**Computed distance to the site's neighbours, maximum gap near the Fermi level and change in volume per atom for a set of point defects in crystals that contain silicon**

Calculations with r2SCAN, carried out in VASP, gave the distance to the site's neighbours, maximum gap near the Fermi level and change in volume per atom of 12 point defects in crystals that contain silicon shown in the table.

```
crystal,crystal structure,defect,mean distance to neighbours (Å),max. gap near the Fermi level (eV),change in volume (%)
Si3Ge3N8,C2,"In-doped, cell of 28 atoms",2.079,2.394,4.9
SiGe5N8,Pm,20% Sb,2.068,0.463,3.5
Mg4SiSnO8,F-43m,"Cd-doped, cell of 28 atoms",2.244,2.825,3.3
Si3Ge,Pmc2_1,"Sb-doped, cell of 32 atoms",2.584,0.276,1.6
Si,diamond,3.12% Sb,2.569,0.687,1.5
Si5GeSn2,P-42m,"In-doped, cell of 32 atoms",2.583,0.555,1.4
Si5SnC6,Cm,"Ge-doped, cell of 36 atoms",2.002,2.367,0.7
SiC,P6_3mc,6.25% Ni,1.952,1.012,0.4
Si3Sn,P-4m2,10% Bi,2.668,0.221,0.3
ZrHfSi2O8,P-4m2,6.25% N,1.914,1.548,0.3
BaSi2,P4_332,"Rb-doped, cell of 24 atoms",3.437,0.225,0.1
SiGe,R3m,4.76% P,2.361,0.563,-0.7
```

Among these crystals, the distance to the site's neighbours reached its maximum of 3.437 Å for Rb-doped BaSi2 and its minimum of 1.914 Å for ZrHfSi2O8 with 6.25% N. When the crystals were compared pairwise, the one with the larger maximum gap near the Fermi level usually had the smaller distance to the site's neighbours. Compared with SiC with 6.25% Ni, Cd-doped Mg4SiSnO8 had a larger maximum gap near the Fermi level (2.825 eV against 1.012 eV) but a larger distance to the site's neighbours (2.244 Å against 1.952 Å), contrary to the trend.